# Calculated volume per atom, bulk modulus, minimum optical phonon frequency and maximum zone-centre phonon frequency without LO shift of crystals of space group P4/mmm that contain nitrogen

Calculations with PBEsol in VASP give the volume per atom, bulk modulus, minimum optical phonon frequency and maximum zone-centre phonon frequency without LO shift of the 17 crystals of space group P4/mmm that contain nitrogen listed here.

| crystal | volume per atom (Å³) | bulk modulus (GPa) | min. optical phonon at Γ (cm⁻¹) | max. phonon at Γ, no LO shift (cm⁻¹) |
|---|---|---|---|---|
| NaAu2N | 20.933 | 67.67 | -140.9 | 507 |
| YSc5N6 | 11.763 | 200.29 | 120.5 | 609 |
| Sc3InN4 | 11.567 | 202.72 | 121.1 | 611 |
| TiVCN | 9.101 | 304.67 | 254.1 | 646 |
| TiNbCN | 10.231 | 307.37 | 236.4 | 610 |
| Li5GaTeN2 | 15.437 | 40.21 | 85.5 | 793 |
| ScTiN2 | 10.205 | 253.07 | 281.4 | 606 |
| HfVN2 | 10.119 | 273.57 | 143.9 | 577 |
| CrMoN2 | 9.281 | 310.56 | -236.5 | 511 |
| InAlN2 | 10.724 | 211.89 | -109.1 | 629 |
| YSc2N3 | 12.318 | 191.32 | -128.3 | 605 |
| HfMoCN | 10.910 | 303.84 | 124.2 | 587 |
| GaAlN2 | 8.874 | 249.45 | 223.4 | 642 |
| TiSiCN | 9.208 | 228.45 | -249.7 | 634 |
| HfGeN2 | 11.537 | 204.79 | -133.0 | 451 |
| YGaN2 | 12.434 | 168.12 | -259.7 | 553 |
| ZrHfN2 | 11.562 | 280.61 | 177.6 | 526 |

On the whole, the crystals whose bulk modulus is higher are those whose volume per atom is smaller. The trend does not hold everywhere. Compared with GaAlN2, TiNbCN has a higher bulk modulus (307.37 GPa against 249.45 GPa), but its volume per atom is larger (10.231 Å³ against 8.874 Å³). In the table of phonon frequencies, negative values stand for imaginary frequencies, which indicate that the structure is not stable in this form.